Results for crystals that contain lanthanum: density of states near the Fermi level, volume per atom and band gap

Listed here are density of states near the Fermi level, volume per atom and band gap for 18 crystals that contain lanthanum. They were obtained from calculations with SIESTA at the AM05 level. Mean atomic masses in the table are derived from the formulae, not from the calculations.

```
crystal,DOS within 0.2 eV of the Fermi level (states/eV per atom),volume per atom (Å³),mean atomic mass (u),band gap (eV)
SrLa (CsCl type),1.66,42.159,113.27,0.000
SrLa (R-3m),1.68,42.077,113.27,0.000
SrLa (WC type),1.62,41.956,113.27,0.000
La2Bi (I4/mmm),1.34,33.520,162.27,0.000
La6MgInC2 (P4/mmm),1.10,28.403,99.66,0.000
LaSe (rock salt),0.60,27.843,108.94,0.000
La6InHgC2 (P4/mmm),0.95,27.465,117.29,0.000
LaSn3 (Cu3Au type),0.58,27.008,123.76,0.000
La2AuPt (Amm2),0.81,25.459,167.47,0.000
LaZnSn (Ima2),0.55,25.016,107.67,0.000
LaAl3Ag (I4mm),0.27,20.650,65.55,0.000
LaPd2P2 (I4/mmm),0.30,17.175,82.74,0.000
LaRu2P2 (I4/mmm),0.48,17.040,80.60,0.000
LaNi2Ge2 (I4/mmm),0.80,16.904,80.31,0.000
LaFe2As2 (I4/mmm),0.71,16.787,80.09,0.000
LaCu5 (P6/mmm),0.64,14.988,76.11,0.000
LaTiSO2 (P4/mmm),0.37,14.777,50.17,0.000
LaTi2SbO6 (Cm),0.15,12.237,45.24,0.000
```

A larger volume per atom mostly goes with a higher mean atomic mass in this set. SrLa (CsCl type) and La2AuPt do not follow this tendency. SrLa (CsCl type) has the larger volume per atom (42.159 Å³ against 25.459 Å³), but its mean atomic mass (113.27 u) is lower than that of La2AuPt (167.47 u).

Averaged over the 3 crystals that contain strontium, the volume per atom is 42.064 Å³, against 21.685 Å³ for the remaining crystals. The volume per atom ranges from 12.237 Å³ for LaTi2SbO6 to 42.159 Å³ for SrLa (CsCl type). La2AuPt (volume per atom 25.459 Å³) and LaZnSn (volume per atom 25.016 Å³) are nearly matched in volume per atom. Their mean atomic masses, 167.47 u and 107.67 u, are not.